Below are 10 crystals of space group R32. Their band gaps come from calculations with PBE, run in Quantum ESPRESSO 7.5. Unlike the other columns, the mean atomic mass was not computed. It is simply read off from the formula.

| crystal | mean atomic mass (u) | band gap (eV) |
|---|---|---|
| LuScAl2O6 | 37 | 4.071 |
| KLiNb2O6 | 33 | 1.909 |
| RbLiNb2O6 | 37 | 1.731 |
| AlGaS3 | 39 | 1.354 |
| LaSc2SbO6 | 45 | 1.188 |
| SrSnBi2O6 | 72 | 0.702 |
| LiFe2CuO6 | 28 | 0.000 |
| VCrO3 | 30 | 0.000 |
| Li5Bi | 41 | 0.000 |
| Ti2NbPbO6 | 49 | 0.000 |

We find no clear trend connecting mean atomic mass and band gap for these crystals.

PBE usually gives band gaps that are smaller than those found by measurement. We should keep one limit in mind. These calculations cannot tell us whether every crystal here can actually be made, and some exist only on paper.